Listed below are 9 crystals that contain platinum together with their longitudinal speed of sound, Poisson's ratio and minimum optical phonon frequency. All values were obtained from EAM calculations performed in LAMMPS 22 Jul 2025.

```
crystal     structure  longitudinal speed of sound (km/s)  Poisson's ratio  min. optical phonon at Γ (cm⁻¹)
Al6NiCuPt2       P3m1                                 3.8             0.44                             37.1
PdPt3            Pmmm                                 4.4             0.39                             74.4
PdPt           P4/mmm                                 4.6             0.39                            122.4
Pd3Pt2           C2/m                                 4.7             0.39                             84.0
FeCo2Pt          Pmmm                                 4.3             0.38                             75.0
Co2NiPt3         C2/m                                 4.3             0.37                             67.7
FePd6Pt          Cmcm                                 4.6             0.36                             79.8
Ta8Pt          I4/mmm                                 4.0             0.35                             60.5
NiCu2Pt           R3m                                 4.0             0.35                             60.9
```

The minimum optical phonon frequency and the longitudinal speed of sound broadly increase together: where the minimum optical phonon frequency is higher, the longitudinal speed of sound is usually higher. The tendency does not hold for PdPt and Pd3Pt2. Although the minimum optical phonon frequency of PdPt is higher (122.4 cm⁻¹ compared with 84.0 cm⁻¹), its longitudinal speed of sound, 4.6 km/s, is lower than that of Pd3Pt2, 4.7 km/s.

Within the table, the minimum optical phonon frequency is highest for PdPt, at 122.4 cm⁻¹, and lowest for Al6NiCuPt2, at 37.1 cm⁻¹. Separating the 4 crystals that contain palladium from the others gives mean values of the minimum optical phonon frequency of 90.2 cm⁻¹ and 60.2 cm⁻¹, respectively.